Calculated values (HSE06, the unnamed code) of the substitution energy, distance to the site's neighbours, maximum atomic spin moment and gap between filled and empty levels are listed for 9 point defects in crystals that contain oxygen.

```
crystal  crystal structure                      defect  substitution energy (eV)  mean distance to neighbours (Å)  max. spin moment of an atom (μB)  gap between filled and empty levels (eV)
LiO               P6_3/mmc  Be-doped, cell of 32 atoms                     -1.06                             1.88                             0.420                                       2.5
ZrSiO4            I4_1/amd  Bi-doped, cell of 48 atoms                      9.82                             2.02                             0.175                                       1.6
TiO2              I4_1/amd  Au-doped, cell of 30 atoms                     12.38                             2.04                             0.425                                       1.7
Sr2SnO4               Cmce  In-doped, cell of 28 atoms                      3.09                             2.11                             0.328                                       0.4
Bi2SeO2             I4/mmm  Mo-doped, cell of 25 atoms                      0.38                             2.13                             1.790                                       0.8
ZrO2                P2_1/c  Au-doped, cell of 24 atoms                     13.32                             2.22                             0.397                                       1.9
TaNO                  C2/m  Pb-doped, cell of 48 atoms                      8.90                             2.26                             0.646                                       1.6
Y2O3                  C2/m  Nb-doped, cell of 30 atoms                      4.44                             2.30                             1.138                                       2.0
La2O3                P-3m1  Eu-doped, cell of 45 atoms                      1.53                             2.46                             5.965                                       3.4
```

Maximum atomic spin moment and distance to the site's neighbours mostly rise together: a larger maximum atomic spin moment usually means a larger distance to the site's neighbours. An exception: the maximum atomic spin moment of Be-doped LiO is larger than that of In-doped Sr2SnO4 (0.420 μB against 0.328 μB), but its distance to the site's neighbours is smaller (1.88 Å against 2.11 Å). Eu-doped La2O3 has the largest distance to the site's neighbours in the table, 2.46 Å, and Be-doped LiO the smallest, 1.88 Å.